### Crystals of space group R32, with calculated band gaps

For 9 crystals of space group R32, the band gaps were calculated with PBE in CP2K and collected in the table below. Before these calculations, all structures had been relaxed using PBEsol. Mean atomic masses were taken from the composition given by each formula and were not part of the calculated results.

| crystal | mean atomic mass (u) | band gap (eV) |
|---|---|---|
| SrTi2B2O7 | 26.4 | 0.307 |
| LuYAl2O6 | 41.4 | 5.354 |
| SrHfAl2O6 | 41.6 | 3.857 |
| Sc3BiO6 | 44.0 | 3.153 |
| Ni3S2 | 48.0 | 0.000 |
| Lu2YAlO6 | 56.2 | 2.809 |
| VAlSe3 | 63.0 | 0.000 |
| Pd6Te5Se | 113.0 | 0.000 |
| Ti3W3Sb2 | 117.3 | 0.000 |

The table showed a tendency for crystals of larger band gap to have a lower mean atomic mass. An exception was SrHfAl2O6: its band gap of 3.857 eV was larger than the 0.307 eV of SrTi2B2O7, yet its mean atomic mass, 41.6 u, was higher than that of SrTi2B2O7, 26.4 u.

As is usual with PBE, the calculated band gaps were expected to be smaller than measured values.